## Minimum direct gap and ionisation energy across a set of films that contain aluminium

For 9 films that contain aluminium we list here the minimum direct gap and ionisation energy, which were obtained from calculations with HSE06, carried out in the unnamed code.

```
crystal	crystal structure	film	minimum direct gap (eV)	ionisation energy (eV)
AlAgO2(10-10)	P6_3/mmc	5.0 Å	4.1	5.7
AlCuO2(10-10)	P6_3/mmc	12.3 Å	3.6	5.5
ZnAlNO(100)	Pca2_1	11.0 Å	3.1	6.2
ZnAlPS(11-20)	R3m	17.2 Å	3.0	6.3
Mg2AlAgS4(100)	I-42m	14.2 Å	2.6	6.9
AlCu2BS4(100)	I-4	7.6 Å	2.3	6.2
AlWO4(110)	C2/m	4.8 Å	2.2	5.7
GaAlAs2(110)	I-42d	18.0 Å	2.0	5.6
Al2CuAgTe4(100)	I-42m	9.1 Å	1.5	5.6
```

The ionisation energy and the minimum direct gap of these crystals do not appear to be related in any clear way. Among these crystals the minimum direct gap is largest for AlAgO2(10-10), at 4.1 eV, and smallest for Al2CuAgTe4(100), at 1.5 eV.